Calculated mean nearest-neighbour distance, surface energy and minimum direct gap for films with (100) faces that contain nitrogen

The 8 films with (100) faces that contain nitrogen in the following table were each treated with PBE in the unnamed plane-wave code, and the table shows the calculated mean nearest-neighbour distance, surface energy and minimum direct gap.

| crystal | crystal structure | film | mean nearest-neighbour distance (Å) | surface energy (J/m²) | minimum direct gap (eV) |
|---|---|---|---|---|---|
| Al2BN3(100) | Cmc2_1 | 8.9 Å | 1.6905 | 2.58 | 2.73 |
| SiGeN2O(100) | P2_1 | 9.7 Å | 1.6906 | 1.59 | 2.89 |
| Lu2Si3N4O3(100) | P-42_1m | 11.4 Å | 1.7518 | 2.40 | 1.44 |
| ZnSnN2(100) | Pca2_1 | 8.9 Å | 1.9997 | 1.10 | 0.36 |
| YSc4N5(100) | C2/m | 18.8 Å | 2.1743 | 2.77 | 0.34 |
| Sc3GaN4(100) | I4/mmm | 6.7 Å | 2.1749 | 1.03 | 1.05 |
| Y2ScInN4(100) | I4/mmm | 11.9 Å | 2.2856 | 0.86 | 0.34 |
| La4Se3N2(100) | Pnnm | 14.4 Å | 2.5473 | 0.95 | 0.55 |

Of the crystals in the table, 3 contain scandium. Their mean minimum direct gap is 0.58 eV, whereas that of the rest is 1.59 eV. As the minimum direct gap becomes larger, the mean nearest-neighbour distance mostly becomes smaller, with some exceptions. La4Se3N2(100) and YSc4N5(100) go against this tendency. The minimum direct gap is larger for La4Se3N2(100) (0.55 eV) than for YSc4N5(100) (0.34 eV), whereas the mean nearest-neighbour distance of La4Se3N2(100), 2.5473 Å, is larger than that of YSc4N5(100), 2.1743 Å.